Computed Debye temperature and estimated Vickers hardness of crystals of three elements

The values below were calculated, not measured. They cover Debye temperature and estimated Vickers hardness for 10 crystals of three elements and were obtained with optB88-vdW in SIESTA 5.4.2.

```
crystal  structure  elastic Debye temperature (K)  estimated Vickers hardness (GPa)
B2PN         P-4m2                        1290.36                              31.4
GaBN2          R3m                         793.17                              18.8
Al4PN3          Cm                         746.92                              12.3
AlBP2          R3m                         687.30                              10.7
Al3InN4      P-43m                         678.72                              14.5
AlIn3N4      P-43m                         423.74                               8.9
SiGe2Sn      P-4m2                         315.42                               5.6
GaInAs2      P-4m2                         261.08                               4.3
GaInSb2      P-4m2                         205.01                               3.2
In4Sb3P      P-43m                         200.36                               3.0
```

In most pairs of crystals, the one with the higher Debye temperature also had the higher estimated Vickers hardness. Al4PN3 and Al3InN4 did not fit the tendency. Al4PN3 had the higher Debye temperature, 746.92 K against 678.72 K, and still the lower estimated Vickers hardness, 12.3 GPa against 14.5 GPa. The 3 crystals that contain boron had a mean Debye temperature of 923.61 K, the others one of 404.46 K. In Debye temperature, the table spanned 200.36 K (In4Sb3P) to 1290.36 K (B2PN).